**Computed outward shift of the neighbours and maximum shift of a host atom, point defects in crystals that contain aluminium**

This table gives calculated outward shift of the neighbours and maximum shift of a host atom of 7 point defects in crystals that contain aluminium. The calculations were done with EAM in LAMMPS.

```
crystal   crystal structure                                                       defect  mean outward shift of neighbours (Å)  max. shift of a host atom (Å)
AlCu3            Cu3Au type            Al-on-Cu antisite (site 2 of 2), cell of 32 atoms                                 0.026                           0.08
AlCu2Ag                P3m1                          Cu-on-Al antisite, cell of 36 atoms                                -0.031                           0.05
Al3Cu                  C2/m  Cu-on-Al antisite (next to 9 Al and 3 Cu), cell of 48 atoms                                -0.036                           0.11
AlAg                 P4/mmm         Ag vacancy (next to 8 Ag and 4 Al), cell of 23 atoms                                -0.048                           0.10
Al4Cu                  Immm        Al vacancy (next to 11 Al and 1 Cu), cell of 34 atoms                                -0.054                           0.09
AlNi              CsCl type                                 Ni vacancy, cell of 31 atoms                                -0.057                           0.06
Al3CoNi2              P-3m1                                 Ni vacancy, cell of 35 atoms                                -0.062                           0.10
```

The maximum shift of a host atom ranges from 0.05 Å for the Cu-on-Al antisite in AlCu2Ag to 0.11 Å for the Cu-on-Al antisite in Al3Cu. No consistent trend connects the maximum shifts of a host atom to the outward shifts of the neighbours in this set.